This table gives the lattice parameter a and density of 11 crystals with the rock-salt structure. The figures were calculated, using RPBE+D3(BJ) within the unnamed code. Bear in mind that the mean atomic mass is a property of the formula alone and not an output of the calculations.

| crystal | a (Å) | density (g/cm³) | mean atomic mass (u) |
|---|---|---|---|
| CaO | 4.5789 | 3.9 | 28.0 |
| MgO | 4.0764 | 4.0 | 20.2 |
| MnO | 4.4538 | 5.3 | 35.5 |
| CoO | 4.2556 | 6.5 | 37.5 |
| ZrC | 4.5076 | 7.5 | 51.6 |
| ZrN | 4.4066 | 8.2 | 52.6 |
| NbC | 4.3042 | 8.7 | 52.5 |
| CdO | 4.5853 | 8.8 | 64.2 |
| HfN | 4.3913 | 15.1 | 96.2 |
| TaC | 4.3121 | 16.0 | 96.5 |
| TaN | 4.2564 | 16.8 | 97.5 |

The lattice parameter a and the density show no obvious connection across these crystals.